Below are 11 crystals of space group P6_3/mmc. Their mean nearest-neighbour distance, bulk modulus and elastic constant C44 come from calculations with PET-OMat-S, run in UPET.

```
crystal,mean nearest-neighbour distance (Å),bulk modulus (GPa),C44 (GPa)
LaZnSi,2.720,73.92,60
Ti2GaFe3,2.506,161.01,43
YNbN2,2.290,215.28,158
Ir5B4,2.152,293.95,171
CeAl3NiPd,2.673,106.83,73
Zr2NbC,2.501,137.25,21
Ta2NbN3,2.233,317.41,210
Ti4CrN3,2.182,208.72,75
Zr2VC,2.457,118.66,35
CsZrCl3,2.871,15.61,8
Zr2TaC,2.497,147.98,38
```

Ta2NbN3 has the highest elastic constant C44 in the table, 210 GPa. At the other end, CsZrCl3 has the lowest elastic constant C44, 8 GPa. Most crystals with a higher bulk modulus also have a higher elastic constant C44. This is a tendency, not a strict rule. Not every pair fits. Compare Zr2NbC (bulk modulus 137.25 GPa, elastic constant C44 21 GPa) with LaZnSi (bulk modulus 73.92 GPa, elastic constant C44 60 GPa). The bulk modulus is higher for Zr2NbC, and yet the elastic constant C44 is lower. The series Zr2VC 35 GPa, Zr2NbC 21 GPa, Zr2TaC 38 GPa follows one element down its group. The elastic constant C44 does not rise or fall throughout.